**Computed values of bulk modulus, formation energy and mean nearest-neighbour distance for crystals of three elements**

The table lists the bulk modulus, formation energy and mean nearest-neighbour distance of 10 crystals of three elements, as calculated with r2SCAN in the unnamed plane-wave code.

| crystal | structure | bulk modulus (GPa) | formation energy (eV/atom) | mean nearest-neighbour distance (Å) |
|---|---|---|---|---|
| GaIn3N4 | P3m1 | 148.98 | −0.1759 | 2.074 |
| Al2AsP | R-3m | 98.78 | −0.3217 | 2.555 |
| Mg2ZnAg | Heusler | 64.14 | −0.1345 | 2.843 |
| Sc2InN3 | Immm | 202.68 | −1.4041 | 2.238 |
| B2PN | P-4m2 | 231.08 | −0.3310 | 1.738 |
| NbV3C4 | Pm-3m | 312.39 | −0.5489 | 2.125 |
| K4CdP2 | R-3m | 17.73 | −0.4737 | 2.914 |
| ZrHfPb4 | P-1 | 78.71 | −0.0447 | 3.079 |
| Hg3SeS2 | P3m1 | 55.05 | −0.2287 | 2.590 |
| VNi4Mo | Pmmn | 245.40 | −0.1420 | 2.507 |

The bulk modulus is highest for NbV3C4, at 312.39 GPa, and lowest for K4CdP2, at 17.73 GPa. As a general tendency, the bulk modulus is lower where the mean nearest-neighbour distance is larger. One exception concerns VNi4Mo and GaIn3N4. The mean nearest-neighbour distance is larger for VNi4Mo (2.507 Å) than for GaIn3N4 (2.074 Å), while the bulk modulus of VNi4Mo, at 245.40 GPa, is higher than that of GaIn3N4, at 148.98 GPa. Although the mean nearest-neighbour distance of Al2AsP (2.555 Å) is close to that of VNi4Mo (2.507 Å), their bulk modulus differs clearly: 98.78 GPa against 245.40 GPa.